## Density of states near the Fermi level, distance to the site's neighbours and change in volume per atom for a set of point defects in crystals that contain tungsten

The following table summarises the density of states near the Fermi level, distance to the site's neighbours and change in volume per atom of 10 point defects in crystals that contain tungsten, each calculated with PBE as implemented in VASP 6.6.1.

```
crystal	crystal structure	defect	DOS within 0.4 eV of the Fermi level (states/eV per atom)	mean distance to neighbours (Å)	change in volume (%)
CrWB8	C2/m	4.17% C	0.1	1.752	-0.5
Ta2W2Mo	I4mm	25% Nb, +3% biaxial strain in the (001) plane	0.6	3.020	-0.1
WSiGe2O8	Immm	6.25% N	0.2	1.890	-0.1
TaW2	P-3m1	Nb-doped, cell of 27 atoms	0.5	2.792	0.0
Ti4WC5	R-3m	6.67% N	0.2	2.251	0.1
W5Mo	Cmmm	10% Ta	0.5	2.784	0.9
TiCu4W	F-43m	25% Ta	1.1	2.897	1.0
TaWMo2P4	Pmm2	12.5% As, −0.8% biaxial strain in the (001) plane	0.4	2.516	1.1
WSiC2	P3m1	Ga-doped, cell of 32 atoms	0.3	2.041	1.3
TiWCN	P3m1	25% Zr	0.3	2.284	3.1
```

Among the crystals in the table, TiCu4W with 25% Ta has the highest density of states near the Fermi level (1.1 states/eV per atom) and CrWB8 with 4.17% C has the lowest density of states near the Fermi level (0.1 states/eV per atom). Looking down the table, one sees that the density of states near the Fermi level mostly follows the distance to the site's neighbours: crystals with a larger distance to the site's neighbours usually have a higher density of states near the Fermi level. A comparison of Ta2W2Mo with 25% Nb with TiCu4W with 25% Ta runs against this tendency: Ta2W2Mo with 25% Nb has a larger distance to the site's neighbours (3.020 Å against 2.897 Å), and yet its density of states near the Fermi level, 0.6 states/eV per atom, is lower than the 1.1 states/eV per atom of TiCu4W with 25% Ta.